This table presents the volume per atom and minimum direct gap of 11 crystals of two elements. The values were computed with HISS using the unnamed code. Unlike the other columns, the mean atomic mass is determined by the formula alone and was not calculated.

| crystal | structure | volume per atom (Å³) | minimum direct gap (eV) | mean atomic mass (u) |
|---|---|---|---|---|
| SiS2 | P3_221 | 21.3 | 4.226 | 30.7 |
| ZnTe | zinc blende | 28.5 | 2.655 | 96.5 |
| GaN | wurtzite | 11.1 | 4.231 | 41.9 |
| MgO | rock salt | 9.2 | 7.947 | 20.2 |
| AlN | wurtzite | 10.2 | 6.768 | 20.5 |
| SnO2 | rutile | 11.8 | 4.391 | 50.2 |
| GaN | rock salt | 9.1 | 5.511 | 41.9 |
| PbTe | rock salt | 34.3 | 1.271 | 167.4 |
| ZnS | wurtzite | 19.6 | 3.992 | 48.7 |
| HfO2 | P4_2/nmc | 10.9 | 7.233 | 70.2 |
| Mg2C3 | C2/m | 10.7 | 3.487 | 16.9 |

The volume per atom ranges from 9.1 Å³ for GaN (rock salt) to 34.3 Å³ for PbTe. A larger minimum direct gap is usually accompanied by a smaller volume per atom in this table. Not every pair follows the trend. SnO2, whose minimum direct gap is larger than that of Mg2C3 (4.391 eV versus 3.487 eV), has a volume per atom of 11.8 Å³, which is larger than the 10.7 Å³ found for Mg2C3. With minimum direct gaps of 4.226 eV and 4.231 eV, SiS2 and GaN (wurtzite) are almost alike in this respect, whereas their volumes per atom, 21.3 Å³ and 11.1 Å³, are clearly apart. Splitting the table into the 3 crystals that contain nitrogen and the remainder gives mean volumes per atom of 10.1 Å³ and 18.3 Å³, respectively.